# Calculated change in volume per atom and maximum gap near the Fermi level of point defects in crystals that contain phosphorus

This table holds calculated values for 6 point defects in crystals that contain phosphorus. It gives their change in volume per atom and maximum gap near the Fermi level. PBE+D3 in GPAW 26.7.0 was used.

\begin{tabular}{lrrrr}
\hline
crystal & crystal structure & defect & change in volume (\%) & max. gap near the Fermi level (eV) \\
\hline
Ga2AsP & R3m & 14.3\% Te & 2.77 & 0.7 \\
Ga4AsP3 & R-3m & Si-doped, cell of 32 atoms & -0.36 & 0.3 \\
AlP & zinc blende & S-doped, cell of 32 atoms & -0.59 & 1.5 \\
GaP & zinc blende & Pb-doped, cell of 32 atoms & 2.83 & 0.8 \\
Al2AsP & Cm & 25\% Te, −3.6\% biaxial strain in the (11-20) plane & 2.64 & 0.3 \\
GaAlP2 & P3m1 & 16.7\% Se & 4.11 & 0.8 \\
\hline
\end{tabular}

Split the table into the 3 crystals that contain arsenic and the rest. The mean maximum gap near the Fermi level is 0.4 eV for the first group and 1.0 eV for the second. There is no clear link between the change in volume per atom and the maximum gap near the Fermi level here.